Here we compare 14 point defects in crystals that contain sulfur. We calculate their maximum shift of a host atom, defect formation energy and density of states near the Fermi level with PBE+D3(BJ), using GPAW.

| crystal | crystal structure | defect | max. shift of a host atom (Å) | defect formation energy (eV) | DOS within 0.4 eV of the Fermi level (states/eV per atom) |
|---|---|---|---|---|---|
| TiS2 | CdI2 type | Ti vacancy, cell of 26 atoms | 0.6 | 2.46 | 0.27 |
| ZrTaS4 | P2/m | S vacancy (next to 1 Ta and 2 Zr), cell of 23 atoms | 0.4 | 3.51 | 0.46 |
| TaMoS4 | P-6m2 | S vacancy (next to 3 Ta), cell of 23 atoms | 0.3 | 3.15 | 0.25 |
| TaFeS4 | P-6m2 | S vacancy (next to 3 Ta), cell of 23 atoms | 0.3 | 3.19 | 0.52 |
| TiMoS4 | P-6m2 | Ti interstitial, cell of 25 atoms | 0.1 | -2.37 | 0.41 |
| HfNbS4 | P-3m1 | Li interstitial, cell of 25 atoms | 0.1 | -1.99 | 0.37 |
| TaWSe2S2 | P-6m2 | W vacancy, cell of 23 atoms | 0.1 | 6.04 | 0.69 |
| TaMo3S8 | P-6m2 | H interstitial, cell of 37 atoms | 0.1 | 1.32 | 0.29 |
| NbMoS4 | P-3m1 | Nb vacancy, cell of 35 atoms | 0.1 | 6.06 | 0.35 |
| HfTeS | P3m1 | S-on-Te antisite, cell of 27 atoms | 0.1 | -1.28 | 0.19 |
| VMoSe3S | P3m1 | V-on-Mo antisite, cell of 24 atoms | 0.1 | 0.20 | 0.46 |
| VWS4 | P-6m2 | S vacancy (next to 3 W), cell of 23 atoms | 0.0 | 3.47 | 0.34 |
| TiPtSe3S | P3m1 | Se vacancy (site 3 of 3), cell of 23 atoms | 0.0 | 1.82 | 0.39 |
| TaWS4 | P-6m2 | Ta-on-W antisite, cell of 24 atoms | 0.0 | -0.71 | 0.44 |

Of all entries, the W vacancy in TaWSe2S2 shows the highest density of states near the Fermi level (0.69 states/eV per atom), while the S-on-Te antisite in HfTeS shows the lowest density of states near the Fermi level (0.19 states/eV per atom). The density of states near the Fermi level does not follow the defect formation energy in any clear way across these crystals. Compare the S vacancy in TaMoS4 and the S vacancy in TaFeS4. Their defect formation energy nearly matches (3.15 eV, 3.19 eV), while the density of states near the Fermi level clearly differs (0.25 states/eV per atom, 0.52 states/eV per atom).

All defects here carry no charge. We compute their energies for atoms exchanged with the pure elements.